Results for crystals that contain iridium: formation energies

For 13 crystals that contain iridium, the table lists formation energies. These are calculated values, obtained with PBEsol in VASP 6.6.1. The mean atomic masses come straight from the chemical formulae rather than from the calculations. Bear in mind that these calculations say nothing about whether every one of these crystals can be made. Some are known only as predictions.

```
crystal      structure  formation energy (eV/atom)  mean atomic mass (u)
VCo2Ir2Ge        P-6m2                      -0.074                104.31
CoPt6IrSi8          Cm                      -0.751                102.89
Fe2Ni2Pt3Ir       Pmmm                      -0.126                125.82
ZrNi2IrSi4          Pm                      -0.611                 64.15
MnCoIr            Imma                       0.200                102.03
ZrVIrSi2         I-4m2                      -0.726                 78.11
Co2Pd2IrSi5       P4mm                      -0.414                 66.34
NbVIr2O8          Imm2                      -1.772                 54.69
IrMo         CsCl type                       0.337                144.09
Ti4FeCuIr2        R-3m                      -0.601                 86.91
CoPtIrRuSi8       Pmm2                      -0.511                 64.33
TiIr4RuW2         Pmm2                      -0.406                160.69
NiPd2IrGe2      P4/nmm                      -0.350                101.50
```

The formation energy ranges from -1.772 eV/atom for NbVIr2O8 up to 0.337 eV/atom for IrMo. The table suggests that the mean atomic mass tends to be higher in crystals whose formation energy is higher, at least as a rule. Co2Pd2IrSi5 has a higher formation energy than CoPt6IrSi8 (-0.414 eV/atom against -0.751 eV/atom), but its mean atomic mass, 66.34 u, is lower than that of CoPt6IrSi8, 102.89 u.